**Mean nearest-neighbour distance and formation energy of crystals that contain nitrogen, calculated values**

For 14 crystals that contain nitrogen, the mean nearest-neighbour distance and formation energy given below were calculated at the PBE level using VASP 6.6.1.

```
crystal	mean nearest-neighbour distance (Å)	formation energy (eV/atom)
ZrHfCN (R3m)	2.300	-1.4202
Ti3Ta2Nb2N7 (R3m)	2.159	-1.2828
Ta2V3CN4 (P3m1)	2.120	-0.9262
Mg2SiGeN4 (P2_1)	1.864	-0.8819
Al3Ga2InN6 (P1)	1.930	-0.8221
Ba6Bi2PN (P-6m2)	3.055	-0.8027
YGa2N3 (P3m1)	2.012	-0.6566
Si2GeN4 (Cc)	1.762	-0.6499
Al2Ga4AsN5 (P3m1)	1.981	-0.6024
V4N (Pm-3m)	2.128	-0.4755
Al3Ga4InN8 (R-3m)	2.106	-0.3221
HfSiGe3SnN8 (Pm)	1.862	-0.3004
AlGaInN3 (I4mm)	2.016	-0.1785
Mg6Cd2CN (P4/mmm)	2.377	-0.1070
```

The highest formation energy in the table belongs to Mg6Cd2CN (−0.1070 eV/atom). The lowest belongs to ZrHfCN (−1.4202 eV/atom). For these crystals, mean nearest-neighbour distance and formation energy vary largely independently of one another. With mean nearest-neighbour distance values of 1.864 Å and 1.862 Å, Mg2SiGeN4 and HfSiGe3SnN8 are close in this respect. Their formation energy, however, is −0.8819 eV/atom and −0.3004 eV/atom respectively.